# Films that contain nickel: maximum atomic spin moment and mean nearest-neighbour distance

The maximum atomic spin moment and mean nearest-neighbour distance of 14 films that contain nickel were computed with PBEsol in SIESTA. The table collects the results.

```
crystal         crystal structure                     film  max. spin moment of an atom (μB)  mean nearest-neighbour distance (Å)
MnNiAs2(11-20)                  –   7 Å, Mn at the surface                             2.671                               2.3977
Co3Ni2Cu3(111)                  –   8 Å, Co at the surface                             1.663                               2.4421
NiPt(110)                       –   8 Å, Pt at the surface                             0.770                               2.5482
Ni2AuPt(110)                    –   8 Å, Au at the surface                             0.674                               2.5472
Fe2NiO3(001)                    –  13 Å, Fe at the surface                             3.713                               2.0582
CrNi2S2(10-11)                  –   8 Å, Cr at the surface                             3.400                               2.2340
Co4Ni(001)                   C2/m                   10.5 Å                             1.868                               2.3952
VNi2S2(10-11)                   –    8 Å, V at the surface                             2.027                               2.2300
Ni2CuPt(110)                    –   8 Å, Cu at the surface                             0.691                               2.4641
Mn2FeNi(110)                 P4mm                    3.5 Å                             3.746                               2.4049
NiCu(11-20)                  R-3m                    6.3 Å                             0.537                               2.3978
FeCoNi(11-20)                P3m1                    4.9 Å                             2.985                               2.3635
FeNiCuO3(001)                   –  13 Å, Cu at the surface                             3.765                               2.0241
CoNiCu2(110)                 Pmmm                    4.1 Å                             1.771                               2.3483
```

The mean nearest-neighbour distance tends to fall as the maximum atomic spin moment rises. Mn2FeNi(110) and VNi2S2(10-11) go against this tendency. The maximum atomic spin moment of Mn2FeNi(110) is larger (3.746 μB against 2.027 μB), yet its mean nearest-neighbour distance is larger (2.4049 Å against 2.2300 Å). The mean nearest-neighbour distance is largest for NiPt(110) and smallest for FeNiCuO3(001).